**Elastic constants C11 of crystals of space group R3m**

Below are 13 crystals of space group R3m. Their elastic constants C11 come from calculations with r2SCAN in VASP. We did not calculate the mean atomic mass. It comes directly from the formula of each crystal. Not all of these crystals may be possible to make. Calculations like these cannot tell. Some exist only on paper.

```
crystal,C11 (GPa),mean atomic mass (u)
AlBP2,206.28,24.9
MgGeN2,284.90,31.2
HgCdSe2,75.47,117.7
InBP2,134.65,46.9
AlHgSbSe,82.50,107.1
GaBP2,217.44,35.6
GaCdAsSe,100.42,84.0
Hg2TeSe,66.43,151.9
MgTe,57.66,76.0
InBAsP,136.67,57.9
MgHg3Se2S2,78.33,106.0
MgHfO3,237.01,50.2
KNbS3,88.03,45.6
```

In most cases, a higher mean atomic mass goes with a lower elastic constant C11. There may be exceptions. Compare AlHgSbSe with MgTe. The mean atomic mass is higher for AlHgSbSe (107.1 u) than for MgTe (76.0 u). But the elastic constant C11 of AlHgSbSe (82.50 GPa) is higher than that of MgTe (57.66 GPa). InBAsP and KNbS3 are also an exception. InBAsP has the higher mean atomic mass (57.9 u against 45.6 u), but its elastic constant C11 is higher (136.67 GPa against 88.03 GPa). The highest elastic constant C11 belongs to MgGeN2, with 284.90 GPa. The lowest elastic constant C11 belongs to MgTe, with 57.66 GPa.